### Crystals of space group Cm and their calculated bulk modulus, Debye temperature and longitudinal speed of sound

For 9 crystals of space group Cm we calculated the bulk modulus, Debye temperature and longitudinal speed of sound with PET-OMAD-S in UPET, and the table collects the results. The mean atomic mass is just the formula's atomic masses averaged, so it is not an output of the calculations.

| crystal | bulk modulus (GPa) | mean atomic mass (u) | elastic Debye temperature (K) | longitudinal speed of sound (km/s) |
|---|---|---|---|---|
| Si2C | 142.9 | 22.73 | 771.65 | 9.54 |
| Si2Ge3C | 78.5 | 47.68 | 405.03 | 5.73 |
| Na2In2SeS3 | 46.5 | 56.35 | 299.79 | 4.38 |
| MgCdSeS | 52.3 | 61.94 | 220.35 | 4.22 |
| Al5In3Sb2As2P4 | 62.7 | 62.29 | 307.43 | 4.98 |
| Ga7Sb4As3 | 52.7 | 85.70 | 265.48 | 4.14 |
| GaIn4Sb3AsP | 48.5 | 100.02 | 213.31 | 3.75 |
| WSiSn | 172.8 | 110.21 | 421.19 | 5.42 |
| BiSb3Te4S2 | 26.2 | 114.88 | 164.98 | 2.69 |

The Debye temperature and the longitudinal speed of sound mostly go up together here. Where the Debye temperature is higher, the longitudinal speed of sound is usually higher too. Not every pair fits. For Ga7Sb4As3 the Debye temperature is 265.48 K and for MgCdSeS it is 220.35 K, so Ga7Sb4As3 is ahead there. Its longitudinal speed of sound, however, is lower: 4.14 km/s for Ga7Sb4As3, 4.22 km/s for MgCdSeS. The Debye temperature spans from 164.98 K for BiSb3Te4S2 up to 771.65 K for Si2C. Group the crystals into those that contain silicon, 3 of them, and the others. The mean Debye temperature is 532.62 K for the first group and 245.22 K for the second.

These results say nothing about whether every crystal here can be made. Some are known only on paper.